# Crystals that contain oxygen, shear modulus, band gap, Poisson's ratio and bulk modulus

For 6 crystals that contain oxygen I calculated the shear modulus, band gap, Poisson's ratio and bulk modulus with PBEsol, using Quantum ESPRESSO. The results are in the table below.

```
crystal           structure  shear modulus (GPa)  band gap (eV)  Poisson's ratio  bulk modulus (GPa)
La2O3                  R-3c                 41.7          3.693             0.33               106.7
YCuO2                  R-3m                 35.2          2.606             0.37               128.6
Ba2TiSnO6              P4mm                 94.3          2.529             0.23               145.0
AlGaO3     cubic perovskite                 72.0          0.000             0.33               184.1
MgTaO3     cubic perovskite                 45.9          0.000             0.40               208.2
LiNiO2               P4/mmm                100.6          0.000             0.28               191.7
```

I see a general tendency for a larger band gap to go with a lower bulk modulus.